## Calculated band gap, effective hole mass and effective electron mass for crystals that contain arsenic

Listed here are 8 crystals that contain arsenic together with their band gap, effective hole mass and effective electron mass. The values were computed with PW91 in GPAW 26.7.0. Structural relaxation had been carried out earlier with PBE, not with the method of these calculations. Unlike the other columns, the mean atomic mass was not calculated but derived from the formula.

| crystal | band gap (eV) | mean atomic mass (u) | hole mass (mₑ) | electron mass (mₑ) |
|---|---|---|---|---|
| Li2TaAsO6 (R3) | 2.674 | 36.57 | 2.432 | 0.72 |
| Al6AsP5 (P3m1) | 1.633 | 32.64 | 0.389 | 0.35 |
| Ga5AsP4 (Imm2) | 1.223 | 54.74 | 0.188 | 0.08 |
| AgHgAsS3 (Cc) | 1.200 | 79.93 | 1.149 | 0.56 |
| Au2BiAsO8 (C2) | 1.062 | 67.15 | 4.540 | 1.44 |
| Li3SbAs2O6 (C2/m) | 0.584 | 32.37 | 1.442 | 0.41 |
| Li2Pt4BiAsO8 (P4mm) | 0.509 | 75.38 | 0.588 | 0.41 |
| Al3GaIn4As2P6 (Pm) | 0.378 | 59.10 | 0.154 | 0.07 |

The data show that a larger effective electron mass is usually found alongside a larger effective hole mass. Against the tendency, Li3SbAs2O6 shows a larger effective hole mass than AgHgAsS3 (1.442 mₑ against 1.149 mₑ) together with a smaller effective electron mass (0.41 mₑ against 0.56 mₑ). Of the crystals listed, 3 contain phosphorus. Their mean effective electron mass is 0.17 mₑ, while that of the others is 0.71 mₑ. Of all entries, Au2BiAsO8 has the largest effective electron mass (1.44 mₑ) and Al3GaIn4As2P6 the smallest (0.07 mₑ).